**Computed volume per atom, density, band gap and lattice parameter c for a set of crystals of space group I-42d that contain tellurium**

Below are 8 crystals of space group I-42d that contain tellurium. For each one, unnamed-code calculations at the r2SCAN+SOC level give the volume per atom, density, band gap and lattice parameter c shown.

```
crystal  volume per atom (Å³)  density (g/cm³)  band gap (eV)   c (Å)
TlCuTe2                 31.32            6.934           0.00  12.629
InCuTe2                 30.35            5.931           0.24  12.488
AgInTe2                 34.12            5.815           0.36  12.842
MgHgTe2                 34.43            5.789           1.01  13.076
ZnBeTe2                 25.43            5.380           2.10  11.690
AlAgTe2                 30.74            5.267           1.53  12.105
YCuTe2                  33.16            5.103           1.29  12.826
ScCuTe2                 30.39            4.969           1.12  12.493
```

The volume per atom ranges from 25.43 Å³ for ZnBeTe2 up to 34.43 Å³ for MgHgTe2. Sort the table by lattice parameter c, and the volume per atom mostly increases along with it. InCuTe2 and AlAgTe2 go against the tendency. The lattice parameter c of InCuTe2 is larger (12.488 Å, compared with 12.105 Å), and still its volume per atom is smaller: 30.35 Å³ compared with 30.74 Å³.